For 8 point defects in crystals that contain carbon, the density of states near the Fermi level and substitution energy were calculated with PBEsol using VASP 6.6.1, and the table gives the results.

```
crystal,crystal structure,defect,DOS within 0.4 eV of the Fermi level (states/eV per atom),substitution energy (eV)
ZrHf3C3N,R3m,"P-doped, cell of 32 atoms",0.195,1.1
Si3Ge2SnC2,Pmm2,"P-doped, +3% biaxial strain in the (001) plane, cell of 32 atoms",0.238,-0.1
HfTiCN,I-4m2,"V-doped, cell of 32 atoms",0.301,1.5
ZrTa4C5,I4/m,"Ge-doped, cell of 30 atoms",0.319,4.0
Ti2CN,P4/mmm,"Si-doped, cell of 32 atoms",0.331,4.0
TiNbCN,R3m,"Zr-doped, cell of 28 atoms",0.335,0.2
WSiC2,P3m1,"Cr-doped, cell of 32 atoms",0.346,-0.1
CoCuBC,Amm2,"Ru-doped, cell of 32 atoms",0.543,0.5
```

The density of states near the Fermi level ranges from 0.195 states/eV per atom for P-doped ZrHf3C3N to 0.543 states/eV per atom for Ru-doped CoCuBC. Across the table, the density of states near the Fermi level says little about the substitution energy.

The energies describe neutral defects, with atoms exchanged with the pure elements.